For each of 9 crystals of three elements, the table gives formation energy and mean nearest-neighbour distance. Values are results of PBE calculations carried out with CP2K 2026.2.

```
crystal,structure,formation energy (eV/atom),mean nearest-neighbour distance (Å)
In3AsN2,I-4m2,0.1344,2.307
SiGeSn,Cm,0.1052,2.502
In2AuSn,P-6m2,-0.0297,2.984
AlIn2Sb3,Imm2,-0.1382,2.763
Zr3Ti5Si8,Pmm2,-0.5229,2.653
Hf2TiSi3,P-3m1,-0.5960,2.613
Cd3Se2S,P3m1,-0.6482,2.630
YGa3Pt,I-4m2,-0.6941,2.626
SrCuF3,P2/m,-2.6000,2.044
```

Within this set, the formation energy does not follow the mean nearest-neighbour distance in any evident way. Of the crystals listed, In3AsN2 has the highest formation energy, at 0.1344 eV/atom, and SrCuF3 the lowest, at −2.6000 eV/atom.